Data set on crystals of three elements: density, density of states near the Fermi level and mean nearest-neighbour distance

The table below lists the density, density of states near the Fermi level and mean nearest-neighbour distance of 17 crystals of three elements, as calculated with rev-vdW-DF2 in VASP 6.6.1. Mean atomic masses were derived from the formulas and are not outputs of the calculations.

| crystal | density (g/cm³) | DOS within 0.2 eV of the Fermi level (states/eV per atom) | mean atomic mass (u) | mean nearest-neighbour distance (Å) |
|---|---|---|---|---|
| HfSnTe4 (P3m1) | 7.034 | 0.381 | 134.6 | 2.928 |
| TaRuTe4 (P2/m) | 8.371 | 0.458 | 132.1 | 2.708 |
| TaWSe4 (P2/m) | 8.911 | 0.500 | 113.4 | 2.574 |
| HfTeS (P-3m1) | 7.223 | 0.358 | 112.7 | 2.669 |
| ZrWSe4 (P3m1) | 7.186 | 0.347 | 98.5 | 2.625 |
| Ta2WN3 (R32) | 15.332 | 0.366 | 98.0 | 2.214 |
| SiPbAs2 (R3m) | 5.454 | 0.146 | 96.3 | 2.475 |
| Al2GeTe4 (R-3m) | 5.487 | 0.487 | 91.0 | 2.765 |
| MoSnSe4 (P3m1) | 6.274 | 0.301 | 88.4 | 2.642 |
| Zr2TeS3 (P3m1) | 4.664 | 0.540 | 67.7 | 2.637 |
| VWS4 (Cm) | 5.808 | 0.510 | 60.5 | 2.365 |
| TiWS4 (Cm) | 5.467 | 0.570 | 60.0 | 2.412 |
| Ge2SeS3 (P3m1) | 4.310 | 0.168 | 53.4 | 2.459 |
| GaB4As5 (R3m) | 5.213 | 0.071 | 48.8 | 2.111 |
| PtH2O2 (P-3m1) | 8.576 | 0.365 | 45.8 | 1.244 |
| CoNiSi4 (R-3m) | 4.933 | 0.192 | 38.3 | 2.305 |
| Si3Ge2C5 (R3m) | 4.002 | 0.126 | 29.0 | 1.815 |

A broad positive relation between mean atomic mass and mean nearest-neighbour distance is observed: a higher mean atomic mass mostly goes with a larger mean nearest-neighbour distance. A counterexample is TaWSe4, whose mean atomic mass (113.4 u) is higher than that of Al2GeTe4 (91.0 u) but whose mean nearest-neighbour distance (2.574 Å) is smaller than the value for Al2GeTe4 (2.765 Å). Similarly, the results for Ta2WN3 and Zr2TeS3 do not fit the tendency. With 98.0 u and 67.7 u, respectively, the mean atomic mass is higher for Ta2WN3, but the mean nearest-neighbour distance of Ta2WN3, 2.214 Å, is smaller than that of Zr2TeS3, 2.637 Å. The mean nearest-neighbour distances range from 1.244 Å for PtH2O2 to 2.928 Å for HfSnTe4.